## Crystals with the Heusler structure: lattice parameter a, Drude plasma energy, density and product of resistivity and mean free path

So what's in the table: 10 crystals with the Heusler structure, with lattice parameter a, Drude plasma energy, density and product of resistivity and mean free path for each, worked out using PBEsol in GPAW.

```
crystal  a (Å)  Drude plasma energy (eV)  density (g/cm³)  resistivity × mean free path (×10⁻¹⁶ Ω m²)
Ca2LiAl   7.54                     2.820            1.771                                        21.2
LiAl2Pd   6.06                     7.099            4.990                                        10.8
Mg2AgAu   6.53                     8.223            8.437                                         9.5
TiNbSi2   6.21                     5.395            5.460                                         7.5
LiAl2Ir   6.01                     7.076            7.759                                         8.4
Li2MgIn   6.63                     6.631            3.480                                        11.3
Li2MgTl   6.68                     6.648            5.417                                        11.3
LiY2Al    7.22                     2.194            3.729                                        25.2
Li2InCu   6.21                     7.893            5.325                                         8.6
LiAg2Sn   6.55                     7.106            8.070                                        11.9
```

There's a general trend here: the higher the Drude plasma energy, the higher the density, more or less. It doesn't hold for LiAl2Pd compared with TiNbSi2. Its Drude plasma energy is higher (7.099 eV against 5.395 eV), yet its density, at 4.990 g/cm³, is lower than that of TiNbSi2, at 5.460 g/cm³. Mg2AgAu has the highest density here, 8.437 g/cm³. At the other end is Ca2LiAl, with 1.771 g/cm³.